### Table of electronic permittivity and effective electron mass for crystals that contain aluminium

Listed here are 10 crystals that contain aluminium together with their electronic permittivity and effective electron mass. All values were obtained from r2SCAN+D3(BJ) calculations carried out in the unnamed plane-wave code.

```
crystal              electronic relative permittivity  electron mass (mₑ)
CaMgAlAgS4 (I-4)                                4.396                 0.3
LuYAl2O6 (Imm2)                                 3.918                 0.8
Zn2AlAgSe4 (I-42m)                              6.338                 0.1
AlGaInN3 (Cc)                                   5.455                 0.2
YAl3O6 (R3)                                     3.481                 0.5
Al2CuAgS4 (I-42m)                               5.671                 0.3
AlPSe2S2 (C2)                                   5.452                 0.7
Zn2AlAgSe2S2 (Fmm2)                             5.871                 0.2
Zn2AlCuS4 (I-42m)                               5.732                 0.2
LaYAl2O6 (R32)                                  4.166                 1.2
```

Crystals with a higher electronic permittivity generally have a smaller effective electron mass. Compared with YAl3O6, LaYAl2O6 has a higher electronic permittivity (4.166 versus 3.481) but a larger effective electron mass (1.2 mₑ versus 0.5 mₑ), contrary to the general pattern. Separating the 3 crystals that contain oxygen from the rest gives mean effective electron mass values of 0.8 mₑ and 0.3 mₑ respectively. At 1.2 mₑ, LaYAl2O6 has the largest effective electron mass in the table, and Zn2AlAgSe4, at 0.1 mₑ, has the smallest.